# Crystals of four elements: longitudinal speed of sound, Poisson's ratio, Debye temperature and Young's modulus

Calculations with PBEsol in VASP 6.6.1 gave the longitudinal speed of sound, Poisson's ratio, Debye temperature and Young's modulus of 7 crystals of four elements. The table shows the results.

| crystal | structure | longitudinal speed of sound (km/s) | Poisson's ratio | elastic Debye temperature (K) | Young's modulus (GPa) |
|---|---|---|---|---|---|
| CsRbGe2I6 | Pm | 1.7 | 0.33 | 82.58 | 8.76 |
| Zn3HgTe2S2 | P3m1 | 3.7 | 0.34 | 206.19 | 51.92 |
| Na4Mg2Se3S | Fmm2 | 3.9 | 0.31 | 229.42 | 28.22 |
| Ti4Pt4SnPb3 | P-43m | 4.2 | 0.34 | 252.44 | 133.16 |
| Zn4TeSeS2 | Pm | 4.6 | 0.31 | 287.06 | 76.46 |
| LaVBN | P4/nmm | 6.1 | 0.31 | 449.09 | 177.01 |
| Ba2MgSO6 | Fm-3m | 6.3 | 0.27 | 519.25 | 194.17 |

The longitudinal speed of sound and the Debye temperature put the crystals in the same order. This holds for every crystal in the table. Ba2MgSO6 has the highest longitudinal speed of sound in the table, 6.3 km/s. CsRbGe2I6 has the lowest, 1.7 km/s.